## Computed band gaps, crystals that contain oxygen

I used Quantum ESPRESSO with PBE+D3 to calculate the band gaps of the 12 crystals that contain oxygen in this table. Before these calculations I had relaxed all crystal structures with PBEsol. I did not calculate the mean atomic mass. It is fixed by the formula of each crystal.

\begin{tabular}{lrrr}
\hline
crystal & structure & mean atomic mass (u) & band gap (eV) \\
\hline
CO2 & P4\_12\_12 & 15 & 6.65 \\
Li5SbO & F-43m & 25 & 0.82 \\
CaO & rock salt & 28 & 3.66 \\
Zn3P2O8 & P2\_1/c & 30 & 3.78 \\
Mg2SnO4 & spinel & 33 & 2.11 \\
AlInO3 & R32 & 38 & 2.59 \\
SrCaO2 & P4/mmm & 40 & 3.35 \\
BaSrO4 & Amm2 & 48 & 2.40 \\
SrSnO3 & Imma & 51 & 1.94 \\
KInSeO & Pmm2 & 62 & 0.00 \\
AlAuO2 & P6\_3/mmc & 64 & 0.66 \\
Ba5CdO6 & Pmmm & 75 & 1.49 \\
\hline
\end{tabular}

On the whole, the band gap is smaller where the mean atomic mass is higher. An exception is SrCaO2: its mean atomic mass is higher than that of Li5SbO (40 u against 25 u), yet its band gap is larger (3.35 eV against 0.82 eV). The band gap ranges from 0.00 eV for KInSeO to 6.65 eV for CO2.